## Films that contain silicon: electron affinity, band gap and ionisation energy

rev-vdW-DF2 calculations in CP2K 2026.2 gave the electron affinity, band gap and ionisation energy listed here for 7 films that contain silicon. Structures: relaxed with r2SCAN before these calculations.

\begin{tabular}{lrrrrr}
\hline
crystal & crystal structure & film & electron affinity (eV) & band gap (eV) & ionisation energy (eV) \\
\hline
BaMgSi(100) & P4/nmm & 4.6 Å & 2.001 & 0.3 & 2.26 \\
Si3Ge2C(11-20) & P3m1 & 3.6 Å & 4.385 & 0.6 & 5.01 \\
Si2GeC(110) & I-42d & 3.5 Å & 4.393 & 0.7 & 5.12 \\
Ag2HgSiTe4(100) & I-42m & 6.3 Å & 4.085 & 1.0 & 5.11 \\
MgSiN2(010) & Pna2\_1 & 16.2 Å & 2.739 & 3.0 & 5.74 \\
Y2Si2O7(010) & P2\_1/c & 5.4 Å & 2.764 & 3.6 & 6.32 \\
SiO2(110) & C222\_1 & 4.3 Å & 3.032 & 5.5 & 8.50 \\
\hline
\end{tabular}

The band gap ranges from 0.3 eV for BaMgSi(100) to 5.5 eV for SiO2(110). Crystals with a higher ionisation energy mostly have a larger band gap as well. Compare Si2GeC(110) and Ag2HgSiTe4(100): the ionisation energy is 5.12 eV against 5.11 eV, so higher for Si2GeC(110), but the band gap of Si2GeC(110), 0.7 eV, is smaller than the 1.0 eV of Ag2HgSiTe4(100).